Crystals that contain chromium: net spin moment per atom and volume per atom

Below are net spin moment per atom and volume per atom of 6 crystals that contain chromium, calculated with PBEsol using the unnamed code.

<table>
<tr><th>crystal</th><th>structure</th><th>net moment per atom (μB)</th><th>volume per atom (Å³)</th></tr>
<tr><td>CrInO3</td><td>Pnma</td><td>0.600</td><td>10.4</td></tr>
<tr><td>Mn2CrS3</td><td>C2/m</td><td>0.108</td><td>13.4</td></tr>
<tr><td>MnCrAs2</td><td>Pmc2_1</td><td>0.754</td><td>13.8</td></tr>
<tr><td>Cr4InAuS8</td><td>F-43m</td><td>0.851</td><td>18.3</td></tr>
<tr><td>Cr4InAuSe8</td><td>F-43m</td><td>0.852</td><td>21.4</td></tr>
<tr><td>Cr4InAuTe8</td><td>F-43m</td><td>0.844</td><td>26.5</td></tr>
</table>

Cr4InAuTe8 and CrInO3 mark the two ends of the range in volume per atom, with 26.5 Å³ and 10.4 Å³. As a rule, the entries with a larger net spin moment per atom are also those with a larger volume per atom. CrInO3 and Mn2CrS3 go against this: CrInO3 has the larger net spin moment per atom of the two (0.600 μB against 0.108 μB), yet its volume per atom is smaller, 10.4 Å³ against 13.4 Å³. Cr4InAuS8 and Cr4InAuTe8 have nearly the same net spin moment per atom, 0.851 μB and 0.844 μB, but clearly different volumes per atom, 18.3 Å³ and 26.5 Å³.